The table lists the Young's modulus and Debye temperature of 6 crystals that contain indium, calculated with PET-MAD-S 1.6 in UPET 0.3.1.

\begin{tabular}{lrrr}
\hline
crystal & structure & Young's modulus (GPa) & elastic Debye temperature (K) \\
\hline
Y2ScInN4 & I-4m2 & 278 & 597 \\
AlGa3In4N8 & P-4 & 206 & 499 \\
AlIn4As3N2 & C2 & 105 & 317 \\
GaIn3P4 & Cm & 89 & 314 \\
In2AsP & P2\_1/m & 71 & 256 \\
In3SbAsN & Cm & 68 & 234 \\
\hline
\end{tabular}

The order of the crystals by Debye temperature matched their order by Young's modulus without exception. The Young's modulus ranged from 68 GPa for In3SbAsN to 278 GPa for Y2ScInN4.

It should be kept in mind that such calculations did not determine whether each of these crystals can be made, as some are purely hypothetical.